Below are the band gap, volume per atom and density for 14 crystals that contain tellurium. I computed every value with PW91 in SIESTA.

| crystal | structure | band gap (eV) | volume per atom (Å³) | density (g/cm³) |
|---|---|---|---|---|
| PdTe2 | Pa-3 | 0.000 | 25.26 | 7.9 |
| GaInAg2Te4 | Ama2 | 0.000 | 34.18 | 5.5 |
| CdHgTeSe | R3m | 0.000 | 33.32 | 6.5 |
| Ni2TeSe | P-3m1 | 0.000 | 17.11 | 7.9 |
| ZnTe | zinc blende | 1.252 | 29.16 | 5.5 |
| Mg3CdTe3Se | P4/mmm | 0.000 | 26.30 | 5.1 |
| Mg4TeSe2S | Pmm2 | 1.837 | 28.21 | 3.1 |
| Cd4Te3Se | Cm | 0.445 | 34.60 | 5.5 |
| HgCdTe2 | R3m | 0.000 | 36.49 | 6.5 |
| Y2BeAs2Te | P-6m2 | 0.902 | 29.61 | 4.3 |
| ZnCd3Te4 | P-43m | 0.771 | 33.90 | 5.6 |
| MgCdTe2 | P3m1 | 1.271 | 35.85 | 4.5 |
| CdHg4Te5 | I-4m2 | 0.000 | 36.59 | 7.0 |
| Zn2Cd3Hg2Te7 | R3m | 0.266 | 33.66 | 6.2 |

On the whole the band gap falls as the density rises, with some exceptions. I note ZnCd3Te4 as an exception. Against Mg3CdTe3Se, it has the higher density (5.6 g/cm³ against 5.1 g/cm³), while its band gap is larger (0.771 eV against 0.000 eV). The 3 crystals that contain magnesium have a mean density of 4.2 g/cm³, the others one of 6.2 g/cm³. The density hardly separates GaInAg2Te4 from ZnCd3Te4 (5.5 g/cm³ against 5.6 g/cm³), while the band gap does: 0.000 eV against 0.771 eV.